Below are maximum zone-centre phonon frequency without LO shift, minimum optical phonon frequency and density for 6 crystals of three elements. The values were computed with PBE+SOC, using SIESTA.

\begin{tabular}{lrrrr}
\hline
crystal & structure & max. phonon at Γ, no LO shift (cm⁻¹) & min. optical phonon at Γ (cm⁻¹) & density (g/cm³) \\
\hline
NaBrF2 & R-3m & 462 & -47 & 3.0 \\
RbKH2 & P4/mmm & 624 & 69 & 2.0 \\
Ga2AsP & P-4m2 & 336 & 88 & 4.5 \\
RbLiH2 & P4/mmm & 884 & -539 & 1.9 \\
CsRbH2 & P4/mmm & 552 & 48 & 3.0 \\
Cd2TeSe & P-4m2 & 167 & 28 & 5.5 \\
\hline
\end{tabular}

- Density ranges from 1.9 g/cm³ for RbLiH2 to 5.5 g/cm³ for Cd2TeSe.
- As a tendency, maximum zone-centre phonon frequency without LO shift is lower in crystals whose density is higher.
- Mean density: 2.3 g/cm³ for the 3 crystals that contain rubidium, 4.3 g/cm³ for the rest.

Sign convention: imaginary phonon frequencies are reported as negative. Their presence marks the structure as unstable in this form.